Formation energy and mean nearest-neighbour distance of crystals of four elements

This table holds calculated formation energy and mean nearest-neighbour distance for 9 crystals of four elements. The method was SevenNet-0+D3(BJ), run in SevenNet 0.13.0.

| crystal | structure | formation energy (eV/atom) | mean nearest-neighbour distance (Å) |
|---|---|---|---|
| WMoTe2Se2 | P-6m2 | -0.426 | 2.6331 |
| ScSb3Te4Se2 | R3m | -0.513 | 2.8990 |
| Sb4Se3SI4 | Pm | -0.513 | 2.7943 |
| Bi4BrCl3O4 | Amm2 | -1.428 | 2.5766 |
| Mg4ZnHgO6 | P-3m1 | -2.166 | 2.1327 |
| NaTi2BiO6 | P4/mmm | -2.496 | 2.0823 |
| Li2TaNbO6 | R3 | -2.671 | 1.9384 |
| CaZr2PbO6 | P4/mmm | -2.816 | 2.2505 |
| Sr2HfSnO6 | P4/mmm | -2.931 | 2.2157 |

On the whole, a crystal with a higher formation energy also has a larger mean nearest-neighbour distance. This is a tendency, not a law. Mg4ZnHgO6 and CaZr2PbO6 break the pattern. With -2.166 eV/atom against -2.816 eV/atom, Mg4ZnHgO6 has the higher formation energy. Its mean nearest-neighbour distance of 2.1327 Å is smaller than the 2.2505 Å of CaZr2PbO6. Another counter-example is NaTi2BiO6 compared with Sr2HfSnO6. The higher formation energy belongs to NaTi2BiO6, with -2.496 eV/atom against -2.931 eV/atom. Even so, NaTi2BiO6 has a mean nearest-neighbour distance of 2.0823 Å, which is smaller than the 2.2157 Å of Sr2HfSnO6.